# Calculated band gaps for crystals that contain gold

I used GPAW with HSE06@PBE to calculate the band gaps of the 7 crystals that contain gold in this table. The structures were relaxed beforehand with PBE, not with the method used here. The mean atomic mass in the table is not a calculated result. It follows from the formula.

| crystal | mean atomic mass (u) | band gap (eV) |
|---|---|---|
| Rb2Au2I3Cl3 (Fmm2) | 105.2 | 0.925 |
| NaAu3Se2 (P-3m1) | 128.6 | 1.326 |
| LaAuTe2 (R-3m) | 147.8 | 1.371 |
| K2AuBi (Cmcm) | 121.0 | 1.402 |
| AlAuAsI (R3m) | 106.4 | 1.670 |
| LiAuO (Fddd) | 73.3 | 1.373 |
| AuSn2AsO6 (Pmm2) | 60.5 | 1.353 |

In this set, knowing the band gap of a crystal tells me little about its mean atomic mass. For LaAuTe2 I get a band gap of 1.371 eV and for LiAuO one of 1.373 eV, so nearly the same. Their mean atomic masses, 147.8 u and 73.3 u, are clearly apart.